The effective electron mass, effective hole mass and minimum direct gap given here for 10 crystals of three elements came from PBE calculations run in FLEUR MaX-R8.1. The structures used here had first been relaxed with LDA.

\begin{tabular}{lrrrr}
\hline
crystal & structure & electron mass (mₑ) & hole mass (mₑ) & minimum direct gap (eV) \\
\hline
SrCaO2 & R-3m & 0.5 & 0.8 & 3.56 \\
K3ICl2 & P-6m2 & 0.4 & 1.0 & 3.57 \\
SrCaS2 & R-3m & 0.4 & 0.5 & 2.91 \\
HfNiSn & half-Heusler & 0.5 & 0.6 & 1.11 \\
HfPtSn & half-Heusler & 0.7 & 0.4 & 1.91 \\
LaScO3 & R-3c & 1.2 & 0.8 & 4.12 \\
LuYO3 & P3m1 & 0.8 & 0.9 & 4.61 \\
InAlSb2 & P-4m2 & 0.1 & 0.1 & 0.70 \\
NaLi2As & Heusler & 0.3 & 0.3 & 1.99 \\
Ga2CS & R3m & 0.3 & 0.3 & 1.30 \\
\hline
\end{tabular}

Where the minimum direct gap was larger, the effective hole mass was mostly larger too. NaLi2As and HfNiSn did not fit this. The minimum direct gap of NaLi2As was larger (1.99 eV against 1.11 eV), but its effective hole mass, 0.3 mₑ, was smaller than the 0.6 mₑ of HfNiSn. Of all entries, LuYO3 had the largest minimum direct gap, at 4.61 eV, and InAlSb2 the smallest, at 0.70 eV. Averaged over the 3 crystals that contain oxygen, the minimum direct gap was 4.10 eV. For the remaining crystals the mean was 1.93 eV.